Calculated density of states near the Fermi level and work function of films that contain silicon

In this table, 10 films that contain silicon appear with their density of states near the Fermi level and work function. None of the numbers were measured. All were calculated with LDA in GPAW 26.7.0. All structures were first relaxed with PBEsol, and these relaxed structures were used here.

| crystal | crystal structure | film | DOS within 0.2 eV of the Fermi level (states/eV per atom) | work function (eV) |
|---|---|---|---|---|
| W3Si4Ge2(010) | Fmm2 | 20.6 Å | 0.4 | 4.6 |
| TiPdSi2(100) | Pmn2_1 | 9.8 Å | 0.5 | 4.6 |
| Ba3GaPt2Si3(001) | – | 10 Å, Ga at the surface | 0.4 | 3.3 |
| Si2GeC(11-20) | R3m | 5.1 Å | 0.3 | 5.0 |
| NiPtSi2(010) | – | 11 Å, Si at the surface | 0.3 | 5.1 |
| Ti2Si3Ge(100) | C2 | 8.4 Å | 0.5 | 4.4 |
| HfTiSi2(110) | Pmc2_1 | 9.0 Å | 0.8 | 3.6 |
| MoSiO4(100) | Cmmm | 12.7 Å | 0.2 | 6.1 |
| Ca3Y2Si5(100) | – | 11 Å, Y at the surface | 0.7 | 3.9 |
| HfTiSi4(110) | F222 | 4.2 Å | 0.4 | 3.9 |

Crystals with a higher density of states near the Fermi level mostly have a smaller work function, though not every pair follows this. Against this tendency, TiPdSi2(100) has a higher density of states near the Fermi level than Ba3GaPt2Si3(001) (0.5 states/eV per atom against 0.4 states/eV per atom) but a larger work function (4.6 eV against 3.3 eV). Of all entries, HfTiSi2(110) has the highest density of states near the Fermi level (0.8 states/eV per atom) and MoSiO4(100) the lowest (0.2 states/eV per atom). For the crystals that contain titanium, 4 in number, the mean density of states near the Fermi level is 0.6 states/eV per atom. The rest come to 0.4 states/eV per atom.